The table lists the maximum zone-centre phonon frequency without LO shift and Poisson's ratio of 18 crystals of space group Cmmm, as calculated with EAM in LAMMPS.

| crystal | max. phonon at Γ, no LO shift (cm⁻¹) | Poisson's ratio |
|---|---|---|
| Ta5Mo | 193.9 | 0.3372 |
| TaW | 198.5 | 0.3149 |
| NiAg3 | 208.3 | 0.3452 |
| TaW5 | 225.7 | 0.2935 |
| Fe7NiPt8 | 234.5 | 0.3774 |
| FeCo5Pt6 | 243.5 | 0.3723 |
| CoCu2Ag | 254.5 | 0.3831 |
| FeCoPd2 | 254.9 | 0.3582 |
| TaW4Mo3 | 255.7 | 0.2986 |
| Fe2PdPt | 259.5 | 0.3638 |
| Fe2CoCu | 284.8 | 0.3572 |
| Fe3Ni2Pt | 285.2 | 0.3703 |
| TiMo7 | 290.9 | 0.3007 |
| TiMo3 | 292.5 | 0.3041 |
| Al7Ag | 297.0 | 0.3636 |
| FeCo2Ni | 313.5 | 0.3434 |
| CoNi2Cu | 315.1 | 0.3043 |
| Fe2Co3Pt | 318.8 | 0.3454 |

Among the crystals listed, the Poisson's ratio is highest for CoCu2Ag at 0.3831 and lowest for TaW5 at 0.2935. No systematic connection between the Poisson's ratio and the maximum zone-centre phonon frequency without LO shift can be made out from the values listed. The mean Poisson's ratio is 0.3023 for the 3 crystals that contain tungsten and 0.3484 for all others in the table. For NiAg3 and FeCo2Ni, the Poisson's ratio is almost the same (0.3452, 0.3434), whereas the maximum zone-centre phonon frequency without LO shift is clearly different (208.3 cm⁻¹, 313.5 cm⁻¹).